### Table of calculated Fermi velocity and density of states near the Fermi level: crystals of two elements

For 6 crystals of two elements, the Fermi velocity and density of states near the Fermi level were calculated with PBEsol, using GPAW 26.7.0. The results are given in the table below. Structural relaxation was done in advance with r2SCAN, and these calculations start from the relaxed structures. The mean atomic mass is taken from the formula of each crystal and was not calculated.

\begin{tabular}{lrrr}
\hline
crystal & mean Fermi velocity (×10⁵ m/s) & mean atomic mass (u) & DOS within 0.2 eV of the Fermi level (states/eV per atom) \\
\hline
Ge3C (P3m1) & 4.6 & 57.48 & 0.160 \\
NbN (rock salt) & 8.2 & 53.46 & 0.498 \\
TlSe (P6\_3/mmc) & 5.6 & 141.68 & 0.512 \\
PtBi2 (CdI2 type) & 8.3 & 204.35 & 0.603 \\
MoP (Cmcm) & 5.0 & 63.46 & 0.617 \\
TaAg (P4/nmm) & 4.2 & 144.41 & 0.812 \\
\hline
\end{tabular}

In most cases, a higher mean atomic mass goes together with a higher density of states near the Fermi level. Compare Ge3C and NbN: the mean atomic mass is higher for Ge3C (57.48 u as opposed to 53.46 u), yet the density of states near the Fermi level of Ge3C is lower, at 0.160 states/eV per atom against 0.498 states/eV per atom. The mean atomic mass of TlSe (141.68 u) is close to that of TaAg (144.41 u), but the density of states near the Fermi level is clearly different, at 0.512 states/eV per atom against 0.812 states/eV per atom. Of the crystals in the table, TaAg has the highest density of states near the Fermi level, at 0.812 states/eV per atom, and Ge3C has the lowest, at 0.160 states/eV per atom.